Calculated change in volume per atom and distance to the site's neighbours for point defects in crystals that contain oxygen

This memo covers 9 point defects in crystals that contain oxygen. For each one the table gives the change in volume per atom and distance to the site's neighbours, calculated with SevenNet-0+D3(BJ) in SevenNet.

| crystal | crystal structure | defect | change in volume (%) | mean distance to neighbours (Å) |
|---|---|---|---|---|
| HfSn3O8 | C2/m | 12.5% N | 2.55 | 2.16 |
| ZnO | zinc blende | 3.7% N | 0.14 | 1.94 |
| Cs2SrV4O12 | P4/mmm | 4.17% F | −0.15 | 1.98 |
| Sr3PbO | Pm-3m | F-doped, cell of 35 atoms | 0.98 | 2.69 |
| ScInCu2O4 | P-3m1 | Sn-doped, −1% biaxial strain in the (0001) plane, cell of 32 atoms | −0.09 | 2.09 |
| Li2TaNbO6 | R3 | Mo-doped, cell of 40 atoms | 0.05 | 1.99 |
| SnO2 | Cmmm | Ga-doped, −2.4% biaxial strain in the (110) plane, cell of 24 atoms | −0.34 | 2.00 |
| TiGe3O8 | C2/m | 16.7% Bi | 6.86 | 2.14 |
| La5YO9 | Cm | P-doped, cell of 30 atoms | 6.88 | 2.80 |

Sorting the table by distance to the site's neighbours puts most crystals in a similar order by change in volume per atom, so a larger distance to the site's neighbours usually means a larger change in volume per atom. An example against the trend: Ga-doped SnO2 has a larger distance to the site's neighbours than ZnO with 3.7% N, 2.00 Å compared with 1.94 Å, and still a smaller change in volume per atom, −0.34 % compared with 0.14 %. I compared HfSn3O8 with 12.5% N and TiGe3O8 with 16.7% Bi: the distance to the site's neighbours is 2.16 Å for HfSn3O8 with 12.5% N and 2.14 Å for TiGe3O8 with 16.7% Bi, nearly equal, while the change in volume per atom is 2.55 % for HfSn3O8 with 12.5% N and 6.86 % for TiGe3O8 with 16.7% Bi. No crystal in the table exceeds P-doped La5YO9 in change in volume per atom (6.88 %), and none falls below Ga-doped SnO2 (−0.34 %).